# Results for films with (10-10) faces that contain palladium: surface energy and mean nearest-neighbour distance

The following 10 films with (10-10) faces that contain palladium are shown with surface energy and mean nearest-neighbour distance. The calculations used PBEsol and were run in Quantum ESPRESSO 7.5.

```
crystal	crystal structure	film	surface energy (J/m²)	mean nearest-neighbour distance (Å)
MnPdTe2(10-10)	P-3m1	3.6 Å	0.52	2.740
PdTe(10-10)	NiAs type	14.4 Å	0.59	2.751
PdSe(10-10)	NiAs type	13.3 Å	0.62	2.585
CrPdSb2(10-10)	P-3m1	14.1 Å	0.90	2.697
AuPd(10-10)	R-3m	5.7 Å	1.62	2.726
Pd2Si(10-10)	P-62m	11.2 Å	1.72	2.411
Pd(10-10)	hcp	11.8 Å	1.74	2.688
TiPdGe(10-10)	P-62m	9.5 Å	2.04	2.533
NiPd(10-10)	R-3m	4.6 Å	2.05	2.428
CoPd(10-10)	R-3m	3.8 Å	2.11	2.449
```

Most pairs of crystals follow one pattern. The one with the higher surface energy has the smaller mean nearest-neighbour distance. Not every pair fits. For AuPd(10-10) the surface energy is 1.62 J/m², for PdSe(10-10) it is 0.62 J/m², so AuPd(10-10) has the higher surface energy. Its mean nearest-neighbour distance, 2.726 Å, is still larger than that of PdSe(10-10), 2.585 Å. TiPdGe(10-10) and Pd2Si(10-10) break the tendency too. TiPdGe(10-10) has the higher surface energy, 2.04 J/m² against 1.72 J/m². Yet its mean nearest-neighbour distance is larger: 2.533 Å against 2.411 Å. The mean nearest-neighbour distance ranges from 2.411 Å for Pd2Si(10-10) to 2.751 Å for PdTe(10-10).